What follows is a table of 7 sheets that contain antimony with their electron affinity and ionisation energy. None of the values is measured. All were calculated at the HSE06 level using VASP 6.6.1. For the structures themselves we relied on a previous relaxation with r2SCAN+D3(BJ).

| crystal | form | electron affinity (eV) | ionisation energy (eV) |
|---|---|---|---|
| Sb2Te3 | 2 layers | 4.28 | 5.001 |
| Sb2Se3 | 2 layers | 4.84 | 5.494 |
| BiSbTe2Se | single layer | 4.34 | 5.472 |
| SbI3 | 2 layers | 3.82 | 6.537 |
| Bi4Sb2Te9 | 2 layers | 4.35 | 5.228 |
| Sb6Te7Se2 | single layer | 4.31 | 5.358 |
| Sb2TeSe2 | single layer | 4.58 | 5.789 |

Knowing the ionisation energy of a crystal in this table tells us little about its electron affinity. Of all the crystals listed, SbI3 has the highest ionisation energy (6.537 eV) and Sb2Te3 the lowest (5.001 eV).